### Calculated electron–phonon coupling constant, c-axis phonon-limited resistivity at 300 K, volume per atom and elastic constant C13 for crystals of space group P-6m2

For 15 crystals of space group P-6m2, we calculated the electron–phonon coupling constant, c-axis phonon-limited resistivity at 300 K, volume per atom and elastic constant C13 with PBEsol in the unnamed code, and the results are gathered in the table below.

| crystal | electron–phonon coupling λ | c-axis phonon-limited resistivity at 300 K (μΩ cm) | volume per atom (Å³) | C13 (GPa) |
|---|---|---|---|---|
| GaAg2Au | 0.29 | 6.5 | 16.57 | 92.89 |
| HfTi2NbN4 | 0.54 | 15.5 | 10.14 | 151.71 |
| NbW2CN2 | 0.33 | 15.6 | 10.30 | 201.84 |
| Zr2Mo3N5 | 0.45 | 151.5 | 10.69 | 172.69 |
| ZrNb2MoN4 | 0.71 | 235.7 | 10.57 | 188.00 |
| Ti4AlInC2 | 0.14 | 47.3 | 14.15 | 62.40 |
| Zr3HfN4 | 0.35 | 7.4 | 11.69 | 134.65 |
| CuRh3 | 0.40 | 16.1 | 13.14 | 161.52 |
| TaRuGe | 0.65 | 19.5 | 15.06 | 106.82 |
| Nb2Mo3N5 | 0.92 | 60.5 | 10.20 | 214.56 |
| Ta2P3 | 0.45 | 64.9 | 16.40 | 143.84 |
| TaMo3N4 | 1.02 | 117.7 | 10.02 | 222.99 |
| Zr2TiNbN4 | 0.64 | 21.0 | 10.80 | 152.75 |
| TaNi6Si4 | 0.27 | 25.1 | 11.66 | 168.45 |
| Nb4VC2N3 | 0.40 | 361.1 | 10.47 | 137.69 |

The highest elastic constant C13 in the table belongs to TaMo3N4 (222.99 GPa). The lowest elastic constant C13 belongs to Ti4AlInC2 (62.40 GPa). There is a general tendency for the volume per atom to be smaller in crystals whose elastic constant C13 is higher.

An exception appears with Zr2Mo3N5 and HfTi2NbN4. The volume per atom of Zr2Mo3N5 is larger (10.69 Å³, against 10.14 Å³ for HfTi2NbN4), even though Zr2Mo3N5 has the higher elastic constant C13 (172.69 GPa, against 151.71 GPa). We see the same kind of departure when comparing CuRh3 with Nb4VC2N3. Here CuRh3 has the higher elastic constant C13, 161.52 GPa as opposed to 137.69 GPa, and yet its volume per atom (13.14 Å³) is larger than that of Nb4VC2N3 (10.47 Å³). If we separate out the 4 crystals that contain molybdenum, their elastic constant C13 averages 199.56 GPa. For the rest, the average is 137.69 GPa.